# Crystals of two elements and their calculated density and volume per atom

For 9 crystals of two elements, the density and volume per atom were obtained from RPBE calculations in VASP 6.6.1 and are collected in the following table. The mean atomic mass in the table is not a result of the calculations but follows directly from the chemical formula.

```
crystal,mean atomic mass (u),density (g/cm³),volume per atom (Å³)
HfO2 (fluorite),70,10.5,11.1
TcN2 (fluorite),42,7.1,9.7
PdPt (R-3m),151,15.9,15.7
Al2O3 (R-3c),20,3.8,8.9
SiO2 (rutile),20,4.1,8.2
CoO (WC type),37,6.4,9.8
HgTe (rock salt),164,9.0,30.3
Cu3Au (Cu3Au type),97,11.5,14.0
SnTe (rock salt),123,6.0,34.0
```

The largest volume per atom in the table is found for SnTe (34.0 Å³), and the smallest for SiO2 (8.2 Å³). Crystals with a higher mean atomic mass tend to have a larger volume per atom as well. An exception is found for TcN2 and CoO. The mean atomic mass of TcN2 is higher (42 u against 37 u), yet its volume per atom is smaller (9.7 Å³ against 9.8 Å³). Averaged over the 4 crystals that contain oxygen, the volume per atom is 9.5 Å³. For the rest of the table, the average is 20.7 Å³.